A table of computed band gap and mean nearest-neighbour distance for crystals that contain arsenic

The table lists 15 crystals that contain arsenic with their band gap and mean nearest-neighbour distance. We calculated these values with r2SCAN, using the unnamed plane-wave code.

```
crystal	structure	band gap (eV)	mean nearest-neighbour distance (Å)
In2SbAs	P3m1	0.00	2.700
NbAs	I4_1md	0.00	2.624
NbSiAs	P4/nmm	0.00	2.612
SrNiCuAs2	I-4m2	0.00	2.572
Ga3In3SbAs5	Cm	0.24	2.516
Ga2In3As5	Imm2	0.25	2.522
AlGaSbAs	Pmm2	0.47	2.529
K2TiAs2	Ibam	0.56	2.827
OsAs2	Pnnm	0.81	2.456
Na4HgAs2	R-3m	0.95	2.775
B2AsP	Cm	1.24	1.988
Ga3InAsP3	Amm2	1.32	2.392
MgCdSi2As2P2	P-4	1.66	2.370
Al2AsP	Cm	1.79	2.394
AlAsO4	I-4	5.37	1.686
```

A larger mean nearest-neighbour distance usually goes with a smaller band gap in this set. K2TiAs2 and SrNiCuAs2 form an exception. K2TiAs2 leads in mean nearest-neighbour distance, with 2.827 Å against 2.572 Å. Its band gap is larger nonetheless, with 0.56 eV against 0.00 eV. K2TiAs2 has the largest mean nearest-neighbour distance in the table, at 2.827 Å. AlAsO4 has the smallest, at 1.686 Å.